Computed density and mean nearest-neighbour distance for crystals that contain iridium

For 11 crystals that contain iridium, we calculated the density and mean nearest-neighbour distance. The calculations used PET-MAD-S 1.6 and were carried out in UPET.

| crystal | structure | density (g/cm³) | mean nearest-neighbour distance (Å) |
|---|---|---|---|
| CuPdIr2B2 | Cc | 13.2 | 2.133 |
| LaIr3B2 | P6/mmm | 14.8 | 2.348 |
| NiPt2IrSi2 | R-3m | 13.0 | 2.408 |
| Ti3Ir | Pm-3n | 8.9 | 2.575 |
| Ir3Te5Se | Cm | 10.1 | 2.611 |
| IrWGe2 | Heusler | 14.9 | 2.663 |
| Al3Ir | Cu3Au type | 8.0 | 2.719 |
| AgIrTe4 | P2_1/c | 8.7 | 2.727 |
| ZrTiIr4 | F-43m | 15.4 | 2.732 |
| HfIr3 | Cu3Au type | 20.4 | 2.790 |
| InIrBi | half-Heusler | 12.4 | 2.824 |

- Of all the crystals here, InIrBi has the largest mean nearest-neighbour distance, at 2.824 Å. CuPdIr2B2 has the smallest, at 2.133 Å.
- Sorting the crystals by mean nearest-neighbour distance does not sort them by density in any recognisable way.
- The mean nearest-neighbour distance of Al3Ir is 2.719 Å, and that of ZrTiIr4 is 2.732 Å. These are nearly the same. The density, 8.0 g/cm³ against 15.4 g/cm³, is clearly not.